Below are calculated values of the outward shift of the neighbours and maximum shift of a host atom for 12 point defects in crystals that contain phosphorus. The method is PBE, and the program is VASP.

```json
[
  {"crystal": "TaNbP2", "crystal structure": "Cm", "defect": "Nb vacancy (site 1 of 2), cell of 23 atoms", "mean outward shift of neighbours (Å)": -0.030, "max. shift of a host atom (Å)": 0.08},
  {"crystal": "Al5SbAs3P", "crystal structure": "Imm2", "defect": "As vacancy (site 2 of 3), cell of 29 atoms", "mean outward shift of neighbours (Å)": -0.249, "max. shift of a host atom (Å)": 0.30},
  {"crystal": "AlGa5Sb3P3", "crystal structure": "P3m1", "defect": "Ga vacancy (site 4 of 5), cell of 35 atoms", "mean outward shift of neighbours (Å)": 0.054, "max. shift of a host atom (Å)": 0.13},
  {"crystal": "Al4Ga4As3P5", "crystal structure": "Cm", "defect": "Ga vacancy (site 1 of 4), cell of 31 atoms", "mean outward shift of neighbours (Å)": -0.136, "max. shift of a host atom (Å)": 0.27},
  {"crystal": "Ga6Sb2As3P", "crystal structure": "Cm", "defect": "Ga vacancy (next to 1 As, 2 P and 1 Sb), cell of 23 atoms", "mean outward shift of neighbours (Å)": -0.164, "max. shift of a host atom (Å)": 0.50},
  {"crystal": "Al4GaP5", "crystal structure": "R3m", "defect": "Ga-on-Al antisite (site 3 of 4), cell of 30 atoms", "mean outward shift of neighbours (Å)": 0.006, "max. shift of a host atom (Å)": 0.01},
  {"crystal": "Ga2PN", "crystal structure": "P3m1", "defect": "P vacancy (site 2 of 3), cell of 35 atoms", "mean outward shift of neighbours (Å)": -0.089, "max. shift of a host atom (Å)": 0.44},
  {"crystal": "ZrZn4As2P2", "crystal structure": "P4/mmm", "defect": "Zn-on-Zr antisite, cell of 36 atoms", "mean outward shift of neighbours (Å)": 0.017, "max. shift of a host atom (Å)": 0.18},
  {"crystal": "AlInP2", "crystal structure": "P3m1", "defect": "Al vacancy (site 1 of 2), cell of 31 atoms", "mean outward shift of neighbours (Å)": 0.065, "max. shift of a host atom (Å)": 0.12},
  {"crystal": "Al2Ga3InP6", "crystal structure": "Cm", "defect": "Al vacancy (site 2 of 2), cell of 23 atoms", "mean outward shift of neighbours (Å)": -0.053, "max. shift of a host atom (Å)": 0.37},
  {"crystal": "In4Sb3P", "crystal structure": "Pmm2", "defect": "Sb vacancy (site 1 of 2), cell of 31 atoms", "mean outward shift of neighbours (Å)": -0.162, "max. shift of a host atom (Å)": 0.88},
  {"crystal": "InP", "crystal structure": "zinc blende", "defect": "In vacancy, cell of 31 atoms", "mean outward shift of neighbours (Å)": -0.140, "max. shift of a host atom (Å)": 0.14}
]
```

At the top of the range in maximum shift of a host atom stands the Sb vacancy in In4Sb3P, with 0.88 Å. At the bottom stands the Ga-on-Al antisite in Al4GaP5, with 0.01 Å. Crystals with a larger outward shift of the neighbours mostly have a smaller maximum shift of a host atom. There are exceptions. Compare the Al vacancy in Al2Ga3InP6 with the In vacancy in InP. The outward shift of the neighbours is larger for the Al vacancy in Al2Ga3InP6 (-0.053 Å) than for the In vacancy in InP (-0.140 Å). Still, the maximum shift of a host atom of the Al vacancy in Al2Ga3InP6 is larger, at 0.37 Å against 0.14 Å. The outward shift of the neighbours is almost equal for the Ga vacancy in Ga6Sb2As3P (-0.164 Å) and the Sb vacancy in In4Sb3P (-0.162 Å). The maximum shift of a host atom, however, is 0.50 Å for the Ga vacancy in Ga6Sb2As3P and 0.88 Å for the Sb vacancy in In4Sb3P. The 4 crystals that contain antimony have a mean maximum shift of a host atom of 0.45 Å. For the others, the mean is 0.20 Å.